Below are the calculated lattice parameter a and formation energy of 6 crystals with the Heusler structure. The calculations used PET-OMAD-S as implemented in UPET 0.3.1.

\begin{tabular}{lrr}
\hline
crystal & a (Å) & formation energy (eV/atom) \\
\hline
ScInSn2 & 7.3290 & -0.1087 \\
HfInCu2 & 6.3175 & -0.2033 \\
TiInAu2 & 6.5574 & -0.3307 \\
TiGaAu2 & 6.3793 & -0.3578 \\
TiAlAu2 & 6.3729 & -0.4788 \\
LiTiRh2 & 5.9277 & -0.6413 \\
\hline
\end{tabular}

The highest formation energy in the table belongs to ScInSn2 (−0.1087 eV/atom), the lowest to LiTiRh2 (−0.6413 eV/atom). There is a general tendency for a larger lattice parameter a to go with a higher formation energy. The tendency does not hold for TiGaAu2 and HfInCu2. Although the lattice parameter a of TiGaAu2 is larger (6.3793 Å compared with 6.3175 Å), its formation energy of −0.3578 eV/atom is lower than the −0.2033 eV/atom of HfInCu2.